Minimum direct gaps of crystals of three elements

We calculated the minimum direct gaps of 8 crystals of three elements with DD-r2SCANH, using VASP 6.6.1. The results are summarized in the table. All geometries had been relaxed with HSE06+D3 prior to the calculations reported here. The mean atomic mass comes from the formula of each crystal rather than from the calculations.

```
crystal          minimum direct gap (eV)  mean atomic mass (u)
AsOF (Cc)                           7.52                 36.64
Ga8Se5S3 (P3m1)                     2.36                 65.55
AlSbI6 (C2/m)                       3.63                113.77
CSO (R3m)                           8.83                 20.02
AlSbCl6 (C2/m)                      6.22                 45.18
AlSbBr6 (C2/m)                      4.91                 78.52
Bi2Te2Se (R-3m)                     0.66                150.43
Bi2TeSe2 (R-3m)                     1.30                140.70
```

Of all entries, Bi2Te2Se shows the smallest minimum direct gap, 0.66 eV, while CSO shows the largest, 8.83 eV. As a rule, the mean atomic mass is lower where the minimum direct gap is larger, though the trend is not strict. Compare AlSbI6 with Ga8Se5S3: the minimum direct gap is 3.63 eV for AlSbI6 and 2.36 eV for Ga8Se5S3, so AlSbI6 has the larger minimum direct gap. Its mean atomic mass, however, is higher, 113.77 u against 65.55 u. Taking only the 3 crystals that contain selenium, the minimum direct gap averages 1.44 eV. The remaining crystals average 6.22 eV. The minimum direct gap drops steadily as one element is replaced by the next heavier member of its group (AlSbCl6 6.22 eV, AlSbBr6 4.91 eV, AlSbI6 3.63 eV).